This table collects our PBE results for the density of states near the Fermi level and formation energy of 14 crystals that contain gallium. We run all calculations in SIESTA.

```
crystal             DOS within 0.2 eV of the Fermi level (states/eV per atom)  formation energy (eV/atom)
AlGa2As2N (Imm2)                                                          0.0                     -0.4021
AlGa3PN3 (P3m1)                                                           0.1                     -0.4621
SrAl2Ga2 (Imm2)                                                           0.2                     -0.3721
La3GaBr3 (Pm-3m)                                                          0.3                     -1.5287
YTaGa6 (I4mm)                                                             0.3                     -0.2881
LaGa3Te4 (I422)                                                           0.3                     -0.6050
SrGa2Sn2 (Imm2)                                                           0.4                     -0.3068
Ga2Pd3Sb2 (C2/m)                                                          0.4                     -0.3714
La2GaNiSb4 (P-4m2)                                                        0.4                     -0.6235
GaBi3Br3 (Pm-3m)                                                          0.5                     -0.2948
BaGaAg2 (R-3m)                                                            0.6                     -0.2849
LaZrGa2Pb2 (Amm2)                                                         0.6                     -0.3046
Ca6GaAu (C2/m)                                                            1.0                     -0.2898
Ta6GaSn (P-6m2)                                                           1.2                      0.0646
```

Of all entries, Ta6GaSn shows the highest formation energy (0.0646 eV/atom) and La3GaBr3 the lowest formation energy (-1.5287 eV/atom). As a tendency, the table pairs a higher formation energy with a higher density of states near the Fermi level. AlGa2As2N and La3GaBr3 go against this tendency. The formation energy of AlGa2As2N is higher (-0.4021 eV/atom against -1.5287 eV/atom), yet its density of states near the Fermi level is lower (0.0 states/eV per atom against 0.3 states/eV per atom). The tendency fails for SrAl2Ga2 and La2GaNiSb4 too. Here SrAl2Ga2 reaches the higher formation energy (-0.3721 eV/atom against -0.6235 eV/atom), and yet the density of states near the Fermi level of SrAl2Ga2 is lower than that of La2GaNiSb4, at 0.2 states/eV per atom compared with 0.4 states/eV per atom. The 4 crystals that contain lanthanum have a mean formation energy of -0.7654 eV/atom, the others one of -0.3008 eV/atom.

The results say nothing about whether all of these crystals can be made. Some of them exist only on paper.